This table collects calculated band gaps for 12 crystals that contain caesium. The calculations were carried out in GPAW 26.7.0 with LDA. Before these calculations, the structures were relaxed using a different method, PBEsol. The column for mean atomic mass follows from the formula alone and did not need any calculation.

| crystal | structure | band gap (eV) | mean atomic mass (u) |
|---|---|---|---|
| CsI | CsCl type | 3.7 | 130 |
| Cs4VGaAs4 | I222 | 0.0 | 95 |
| Cs2NbCuSe4 | Fddd | 1.6 | 92 |
| Cs2Mg2I3BrCl2 | Pm | 3.5 | 85 |
| CsCl | rock salt | 4.6 | 84 |
| Cs2ReCl6 | Fm-3m | 0.6 | 74 |
| Cs2ScAgCl6 | Fm-3m | 3.1 | 63 |
| CsRbW4N12 | F-43m | 0.0 | 62 |
| CsKCl2 | Cmcm | 4.3 | 61 |
| CsVCl3 | P6_3/mmc | 0.0 | 58 |
| CsLaTi2S6 | P-6m2 | 0.0 | 56 |
| Cs2SnF6 | P-3m1 | 5.4 | 55 |

The band gap and the mean atomic mass do not appear to be related in any obvious way here.